# Table of crystals that contain copper: formation energy and density

With PBE in Quantum ESPRESSO 7.5, the formation energy and density were calculated for 14 crystals that contain copper. The results are listed in the table. The volumes from PBE are usually slightly too large compared with measured values. This makes the densities slightly too low. It cannot be concluded from calculations of this kind that every crystal listed can be made. Some of them exist only on paper.

\begin{tabular}{lrrr}
\hline
crystal & structure & formation energy (eV/atom) & density (g/cm³) \\
\hline
AlCu & R-3m & -0.1202 & 5.478 \\
NiCu2Hg & P4/mmm & 0.1265 & 11.595 \\
La2CuO4 & Cmce & -2.5604 & 6.855 \\
LaCuNCl & R3m & -1.1132 & 4.462 \\
NaSc2CuO4 & C2/m & -2.5196 & 3.856 \\
CuW & P4/mmm & 0.3577 & 14.643 \\
Cu3Mo & P-6m2 & 0.1995 & 9.066 \\
CuAuHgI4 & P222 & -0.2745 & 6.205 \\
Cu3Pd2 & R-3m & -0.0300 & 9.961 \\
CuPtIrRu & P4mm & -0.0365 & 16.365 \\
Cu6PtIr & P-6m2 & 0.0193 & 12.502 \\
CuAgF2 & P4/mmm & -0.8002 & 6.173 \\
NiCuHg2 & P4/mmm & 0.2132 & 13.415 \\
CoCuSiGe & Pmn2\_1 & -0.1246 & 6.963 \\
\hline
\end{tabular}

On the whole, the density is higher in crystals whose formation energy is higher. The trend is not without exceptions. Cu3Mo is an exception. Its formation energy is higher than that of CuPtIrRu (0.1995 eV/atom against -0.0365 eV/atom). Yet its density, 9.066 g/cm³, is lower than that of CuPtIrRu, 16.365 g/cm³. At the top of the range in formation energy stands CuW, with 0.3577 eV/atom. At the bottom stands La2CuO4, with -2.5604 eV/atom.